On the density of states near the Fermi level, Fermi velocity and volume per atom of crystals that contain silicon

For 9 crystals that contain silicon, the density of states near the Fermi level, Fermi velocity and volume per atom were computed with ABINIT 10.8.3 using LDA. The values are collected in the table below.

```
crystal,structure,DOS within 0.2 eV of the Fermi level (states/eV per atom),mean Fermi velocity (×10⁵ m/s),volume per atom (Å³)
TiSi2,I4/mmm,0.77,4.3,13.62
Pd2Si,antifluorite,0.57,5.6,14.70
LiNi2Si,Heusler,0.54,5.5,9.92
VWSi,half-Heusler,0.90,2.9,16.20
YSi2,P6/mmm,0.58,7.0,18.12
LiPd2Si,Heusler,0.41,7.7,12.31
LiCu2Si,Heusler,0.21,10.9,11.01
TiSi2,fluorite,1.07,3.7,16.50
LiAg2Si,Heusler,0.23,11.4,14.19
```

The table shows a general tendency for the Fermi velocity to decrease with increasing density of states near the Fermi level, even if individual crystals depart from it. The tendency is not without exceptions. Thus YSi2 has a higher density of states near the Fermi level than LiNi2Si (0.58 states/eV per atom against 0.54 states/eV per atom), yet its Fermi velocity is higher: 7.0 ×10⁵ m/s compared with 5.5 ×10⁵ m/s. With LDA, volumes usually come out a little too small, and densities a little too high as a result.